This table brings together the elastic constant C12, elastic constant C44 and density of 13 crystals of space group Pm-3m. The numbers come from calculations with PBEsol in VASP.

| crystal | C12 (GPa) | C44 (GPa) | density (g/cm³) |
|---|---|---|---|
| Ti3AlGe | 9.2 | 15.2 | 4.08 |
| Ca3SbCl3 | 10.6 | 15.9 | 2.83 |
| Sr3SnO | 24.4 | 41.0 | 4.98 |
| Sc3BBi | 29.3 | 57.2 | 5.93 |
| Ca3AuN | 29.5 | 27.4 | 5.06 |
| La3TlC | 33.8 | 34.4 | 7.64 |
| Y3PbC | 34.7 | 57.3 | 7.05 |
| Sc3TlB | 37.3 | 52.1 | 5.84 |
| Lu3InN | 46.8 | 74.0 | 11.03 |
| Sr3ZnO4 | 53.5 | 53.6 | 5.27 |
| Zr3HfN4 | 105.5 | 122.3 | 9.03 |
| GaW3C | 139.4 | 74.3 | 15.05 |
| Fe3PdN | 140.5 | 89.0 | 8.72 |

- The elastic constant C44 and the density follow each other fairly well. A higher elastic constant C44 usually means a higher density.
- An exception to this trend shows up with Sr3ZnO4 and La3TlC. Although Sr3ZnO4 has the higher elastic constant C44 of the two (53.6 GPa against 34.4 GPa), its density is lower, at 5.27 g/cm³ against 7.64 g/cm³.
- Zr3HfN4 does not follow the tendency either. Its elastic constant C44 of 122.3 GPa is higher than the 74.3 GPa of GaW3C, while its density of 9.03 g/cm³ is lower than that of GaW3C, which is 15.05 g/cm³.